Crystals of space group P-3m1: calculated volume per atom and formation energy

The table lists the volume per atom and formation energy of 19 crystals of space group P-3m1, calculated at the rev-vdW-DF2 level with VASP 6.6.1. The mean atomic mass listed in the table is derived from the composition rather than from the calculations.

| crystal | mean atomic mass (u) | volume per atom (Å³) | formation energy (eV/atom) |
|---|---|---|---|
| MoSnTe4 | 120.84 | 28.3 | 0.012 |
| Mn2Sb2Te5 | 110.16 | 28.6 | -0.050 |
| In4GeTe7 | 118.76 | 30.3 | -0.214 |
| Pb2Bi2Te5 | 163.37 | 35.3 | -0.244 |
| Mo2Te3Se | 108.95 | 24.1 | -0.343 |
| Sn3Te2Se | 115.05 | 30.6 | -0.360 |
| Co2RuSi6 | 43.05 | 13.5 | -0.385 |
| GeBi2Sb2S7 | 79.88 | 24.3 | -0.399 |
| WMoTeSe3 | 107.38 | 21.7 | -0.469 |
| PtSn4S10 | 66.03 | 22.0 | -0.503 |
| VSnSe2S2 | 65.29 | 21.7 | -0.569 |
| ReWS4 | 83.05 | 17.8 | -0.675 |
| Ba2Bi2Se5 | 120.83 | 32.0 | -1.090 |
| Ca2Bi2Se5 | 99.22 | 27.8 | -1.136 |
| ZrTiSe4 | 75.83 | 23.1 | -1.239 |
| Zr2TiSe4S2 | 67.81 | 22.9 | -1.358 |
| Zr2TiVS8 | 44.81 | 20.1 | -1.421 |
| Cr2Ge2O5 | 36.58 | 11.6 | -1.439 |
| MgH2O2 | 11.66 | 8.0 | -1.860 |

Crystals with a higher mean atomic mass tend to have a larger volume per atom. One departure from the trend concerns ReWS4 and PtSn4S10: the mean atomic mass of ReWS4 is higher (83.05 u versus 66.03 u), yet its volume per atom (17.8 Å³) is smaller than that of PtSn4S10 (22.0 Å³). Another deviation is found for WMoTeSe3 relative to ZrTiSe4. Despite a higher mean atomic mass (107.38 u versus 75.83 u), WMoTeSe3 has a volume per atom of 21.7 Å³, which is smaller than the 23.1 Å³ obtained for ZrTiSe4.

These results do not show that every crystal considered can be synthesised. Several of the structures are hypothetical.